# Computed outward shift of the neighbours and maximum shift of a host atom of nitrogen vacancies in crystals that contain nitrogen

This table collects calculated outward shift of the neighbours and maximum shift of a host atom for 16 nitrogen vacancies in crystals that contain nitrogen. The method throughout is PET-OMAD-S, and the program is UPET 0.3.1.

| crystal | crystal structure | defect | mean outward shift of neighbours (Å) | max. shift of a host atom (Å) |
|---|---|---|---|---|
| TaNbN2 | Amm2 | N vacancy, +3% biaxial strain in the (11-20) plane, cell of 31 atoms | -0.01 | 0.03 |
| TiTaWN3 | P3m1 | N vacancy (next to 3 Ti and 3 W), cell of 23 atoms | 0.00 | 0.02 |
| TiMoN2 | Pmm2 | N vacancy (next to 4 Mo and 2 Ti), cell of 31 atoms | 0.01 | 0.02 |
| ZrHfN2 | R-3m | N vacancy, cell of 27 atoms | 0.04 | 0.05 |
| Y3Sc2InN6 | Pmm2 | N vacancy (site 4 of 6), cell of 23 atoms | 0.01 | 0.13 |
| ZrNbN2 | Pmma | N vacancy (next to 2 Nb and 4 Zr), cell of 31 atoms | 0.02 | 0.06 |
| HfN | rock salt | N vacancy, cell of 31 atoms | -0.01 | 0.03 |
| AlGaAsN | P3m1 | N vacancy (next to 4 Al), cell of 31 atoms | 0.05 | 0.39 |
| WMoN2 | Pmm2 | N vacancy (next to 2 Mo and 4 W), cell of 31 atoms | -0.02 | 0.03 |
| Zr2Hf3N5 | C2/m | N vacancy (next to 3 Hf and 3 Zr), cell of 29 atoms | 0.03 | 0.05 |
| ScAl2InN4 | P2/m | N vacancy (next to 3 Al, 1 In and 2 Sc), cell of 31 atoms | 0.03 | 0.41 |
| Ge3Sn3N8 | P-6 | N vacancy (next to 2 Ge and 1 Sn), cell of 27 atoms | -0.13 | 0.44 |
| TaNb3VN5 | P3m1 | N vacancy (site 4 of 5), cell of 39 atoms | 0.01 | 0.03 |
| MoN | P6_3mc | N vacancy (site 2 of 2), cell of 47 atoms | 0.00 | 0.06 |
| WN | P6_3/mmc | N vacancy, cell of 31 atoms | -0.06 | 0.08 |
| ZrHf3Ti2N6 | C2/m | N vacancy (next to 3 Hf, 1 Ti and 2 Zr), cell of 23 atoms | 0.03 | 0.08 |

No clear connection between the maximum shift of a host atom and the outward shift of the neighbours can be seen in these data.